## Calculated density and band gap for crystals of space group R3 that contain germanium

For 9 crystals of space group R3 that contain germanium, the density and band gap given here come from PBE calculations run in CP2K.

| crystal | density (g/cm³) | band gap (eV) |
|---|---|---|
| TiZn2GeO6 | 5.6 | 2.5 |
| MgGeSn2O6 | 5.5 | 1.8 |
| In2GeSnO6 | 6.3 | 1.3 |
| Zn2Cd2GeSn3O12 | 6.5 | 1.0 |
| Ru4Si3Ge | 8.5 | 0.2 |
| Co4SiGe3 | 8.2 | 0.0 |
| Pd4Si3Ge | 8.0 | 0.0 |
| Al3Pd3PtGe | 9.2 | 0.0 |
| Ir4Si3Ge | 13.9 | 0.0 |

A larger band gap generally goes with a lower density across these crystals. The tendency does not hold for Ru4Si3Ge and Pd4Si3Ge. With a larger band gap (0.2 eV against 0.0 eV), Ru4Si3Ge still has a higher density (8.5 g/cm³ against 8.0 g/cm³). The density of Ir4Si3Ge, 13.9 g/cm³, is the highest density listed, while that of MgGeSn2O6, 5.5 g/cm³, is the lowest density. The mean density is 6.0 g/cm³ for the 4 crystals that contain oxygen and 9.6 g/cm³ for all others.